Table of density of states near the Fermi level and Fermi velocity for crystals that contain tantalum

Using VASP 6.6.1 with r2SCAN+rVV10, we calculated the density of states near the Fermi level and Fermi velocity of 16 crystals that contain tantalum. Here are the numbers. For the structures, we relied on a prior relaxation with PBEsol. The mean atomic mass needs no calculation of this kind, since the formula fixes it.

```
crystal    structure  DOS within 0.2 eV of the Fermi level (states/eV per atom)  mean Fermi velocity (×10⁵ m/s)  mean atomic mass (u)
TaC        rock salt                                                      0.297                           10.13                 96.48
HfTaC2        P4/mmm                                                      0.247                            8.59                 95.87
TaNbC2          R-3m                                                      0.324                            7.88                 74.47
ZrTaC2          R-3m                                                      0.264                            7.80                 74.05
TaWCN            R3m                                                      0.297                            7.08                 97.70
TiTaCN           R3m                                                      0.317                            7.04                 63.71
Ta2N       CdI2 type                                                      0.365                            6.80                125.30
Ta2W            Fmmm                                                      0.868                            5.87                181.91
Ta3Nb         P4/mmm                                                      1.313                            5.34                158.94
ZrTa            R-3m                                                      1.272                            5.30                136.09
HfTa            R-3m                                                      1.221                            5.29                179.72
TiTa            R-3m                                                      1.348                            4.41                114.41
TaN      zinc blende                                                      0.582                            4.19                 97.48
TaV             R-3m                                                      1.638                            3.80                115.95
HfTaN2         P-6m2                                                      0.459                            3.59                 96.86
TaCoW2         F-43m                                                      0.401                            3.54                151.89
```

- On the whole, the density of states near the Fermi level goes down as the Fermi velocity goes up: where the Fermi velocity is higher, the density of states near the Fermi level is mostly lower.
- For Ta3Nb against TaCoW2 it works the other way: the higher Fermi velocity belongs to Ta3Nb (5.34 ×10⁵ m/s against 3.54 ×10⁵ m/s), but the density of states near the Fermi level of Ta3Nb is higher (1.313 states/eV per atom against 0.401 states/eV per atom).
- The series TiTa 1.348 states/eV per atom, ZrTa 1.272 states/eV per atom, HfTa 1.221 states/eV per atom differs in one element only, taken further down the same group each time. The density of states near the Fermi level goes down at each step.